For 10 crystals that contain sulfur, the Young's modulus, elastic constant C13, transverse speed of sound and longitudinal speed of sound were calculated with SevenNet-0. The calculations were done in SevenNet. The table shows the results.

```
crystal     structure  Young's modulus (GPa)  C13 (GPa)  transverse speed of sound (km/s)  longitudinal speed of sound (km/s)
NaY3TeSeS3        P-6                  14.01       16.1                              1.33                                3.63
MoSn3TeS7         R3m                  35.01       19.4                              1.73                                3.26
NaCoCuS2         P3m1                  54.16       22.0                              2.25                                4.13
Cd6TeSeS4        P3m1                  36.50       33.9                              1.65                                3.59
Zn2Cd2SeS3       P3m1                  47.28       40.4                              1.94                                4.17
Cu7HgTe2S6       P3m1                  26.35       62.1                              1.28                                3.88
Be4CdS5         I-4m2                  83.80       62.4                              3.18                                6.25
Ba2Hf2SO5      I4/mmm                 202.87       73.8                              3.27                                5.77
Zr3HfS8         I-42m                  52.76       79.6                              1.98                                5.44
HfSnS4           R-3m                  53.98       81.9                              1.86                                4.51
```

The elastic constant C13 ranges from 16.1 GPa for NaY3TeSeS3 to 81.9 GPa for HfSnS4. The longitudinal speed of sound and the elastic constant C13 seem to rise together. There may be exceptions to this.

The trend does not hold for Be4CdS5 and HfSnS4. Be4CdS5 has a longitudinal speed of sound of 6.25 km/s, while HfSnS4 has 4.51 km/s. However, Be4CdS5 has an elastic constant C13 of 62.4 GPa, which is lower than the 81.9 GPa of HfSnS4. The 3 crystals that contain hafnium have a mean elastic constant C13 of 78.4 GPa. The other crystals have a mean elastic constant C13 of 36.6 GPa.